### Crystals that contain oxygen: volume per atom and formation energy

The table lists the volume per atom and formation energy of 9 crystals that contain oxygen. The values were calculated with MACE-MPA-0+D3(BJ) in MACE 0.3.16. The column for mean atomic mass is taken from the formula of each crystal. It is not a calculated result.

| crystal | structure | mean atomic mass (u) | volume per atom (Å³) | formation energy (eV/atom) |
|---|---|---|---|---|
| Li2TaNbO6 | C2/c | 38.4 | 11.958 | -2.72 |
| NaLi2C3N3O3 | Cm | 13.6 | 12.484 | -1.12 |
| Al2SiGeO7 | Cm | 24.2 | 10.591 | -2.77 |
| BiIO | P4/nmm | 117.3 | 23.991 | -1.32 |
| CsKTl2O2 | P-1 | 102.1 | 25.546 | -1.09 |
| Mg2Zn3O5 | I-4m2 | 32.5 | 12.030 | -2.08 |
| NbAsO4 | Pmn2_1 | 38.6 | 15.106 | -2.01 |
| LuYAl2O6 | I-42m | 41.4 | 9.893 | -3.53 |
| CeHfO4 | P4/mmm | 63.8 | 12.031 | -3.66 |

The formation energy and the volume per atom tend to rise together. A higher formation energy usually goes with a larger volume per atom. Li2TaNbO6 goes against this tendency when set beside CeHfO4. Its formation energy is higher (-2.72 eV/atom against -3.66 eV/atom). Its volume per atom is smaller (11.958 Å³ against 12.031 Å³). The volume per atom ranges from 9.893 Å³ for LuYAl2O6 to 25.546 Å³ for CsKTl2O2.